Calculated band gaps for crystals that contain strontium

We calculated the band gaps of 10 crystals that contain strontium with LDA. The calculations were run in FLEUR, and the results are collected in the table below. Before these calculations, the structures had been relaxed with another method, PBEsol. The mean atomic mass listed here follows from the formula alone and is not an output of the calculations.

| crystal | band gap (eV) | mean atomic mass (u) |
|---|---|---|
| SrAlGeH (P3m1) | 0.487 | 47.1 |
| Sr2HfTiO6 (Fm-3m) | 2.474 | 49.8 |
| BaSrNb2O6 (P4/mmm) | 0.000 | 50.7 |
| SrSnO3 (cubic perovskite) | 1.292 | 50.9 |
| SrCo2Si2 (I4/mmm) | 0.000 | 52.3 |
| BaSrHf2O6 (Fm-3m) | 3.586 | 67.8 |
| SrCuBiS3 (Cmcm) | 1.537 | 76.1 |
| SrHgO2 (R-3m) | 2.361 | 80.1 |
| BaSr2CdSiGe4 (Cm) | 0.000 | 82.6 |
| BaSr2Hg3 (P-3m1) | 0.000 | 152.4 |

Averaged over the 5 crystals that contain oxygen, the band gap is 1.943 eV, compared with 0.405 eV for the rest. The mean atomic mass does not follow the band gap in any clear way across the crystals listed.

As a rule, LDA gives band gaps that are smaller than the measured values.